Calculated data: band gap and ionisation energy of 10 films with (110) faces. Method: r2SCAN. Program: VASP.

<table>
<tr><th>crystal</th><th>crystal structure</th><th>film</th><th>band gap (eV)</th><th>ionisation energy (eV)</th></tr>
<tr><td>HgSe(110)</td><td>zinc blende</td><td>13.0 Å</td><td>0.5</td><td>5.500</td></tr>
<tr><td>Ga2SeS(110)</td><td>Pmn2_1</td><td>10.4 Å</td><td>1.8</td><td>5.813</td></tr>
<tr><td>TiO2(110)</td><td>I4_1/amd</td><td>4.0 Å</td><td>2.3</td><td>6.289</td></tr>
<tr><td>SiC(110)</td><td>zinc blende</td><td>7.7 Å, H-capped</td><td>2.4</td><td>5.290</td></tr>
<tr><td>CsYHgSe3(110)</td><td>Cmcm</td><td>8.1 Å</td><td>2.6</td><td>5.394</td></tr>
<tr><td>TlPbI3(110)</td><td>Cmcm</td><td>8.7 Å</td><td>2.9</td><td>6.196</td></tr>
<tr><td>BN(110)</td><td>zinc blende</td><td>15.3 Å</td><td>3.1</td><td>6.908</td></tr>
<tr><td>SiO2(110)</td><td>I-42d</td><td>5.3 Å</td><td>4.9</td><td>7.771</td></tr>
<tr><td>Cs3AlF6(110)</td><td>Fm-3m</td><td>9.8 Å</td><td>5.7</td><td>6.955</td></tr>
<tr><td>K2SiF6(110)</td><td>Fm-3m</td><td>11.4 Å</td><td>8.0</td><td>8.765</td></tr>
</table>

The highest ionisation energy is that of K2SiF6(110), at 8.765 eV. The lowest ionisation energy is that of SiC(110), at 5.290 eV. A larger band gap mostly goes with a higher ionisation energy in this table. SiC(110) goes against this: its band gap is larger than that of HgSe(110) (2.4 eV against 0.5 eV), yet its ionisation energy is lower (5.290 eV against 5.500 eV). CsYHgSe3(110) and Ga2SeS(110) also break the trend. CsYHgSe3(110) has the larger band gap (2.6 eV against 1.8 eV), but its ionisation energy of 5.394 eV is lower than the 5.813 eV of Ga2SeS(110). Crystals that contain selenium number 3. On average their ionisation energy is 5.569 eV. For the remaining crystals it is 6.882 eV.